# Crystals that contain arsenic: minimum direct gap, bulk modulus and elastic constant C33

PBEsol+D3(BJ) calculations in GPAW 26.7.0 gave the minimum direct gap, bulk modulus and elastic constant C33 listed here for 6 crystals that contain arsenic.

| crystal | structure | minimum direct gap (eV) | bulk modulus (GPa) | C33 (GPa) |
|---|---|---|---|---|
| CsSnAs | P6_3mc | 0.46 | 30.98 | 53 |
| AlAs | wurtzite | 1.79 | 76.88 | 153 |
| GaAs | wurtzite | 0.60 | 76.46 | 162 |
| Al3AsP2 | P3m1 | 2.38 | 86.05 | 162 |
| B2SbAs | P-4m2 | 0.80 | 126.76 | 241 |
| B2AsP | P-4m2 | 1.21 | 161.79 | 318 |

A higher bulk modulus tends to go with a higher elastic constant C33. AlAs and GaAs are an exception. With 76.88 GPa against 76.46 GPa, AlAs has the higher bulk modulus, yet its elastic constant C33 of 153 GPa is lower than the 162 GPa of GaAs.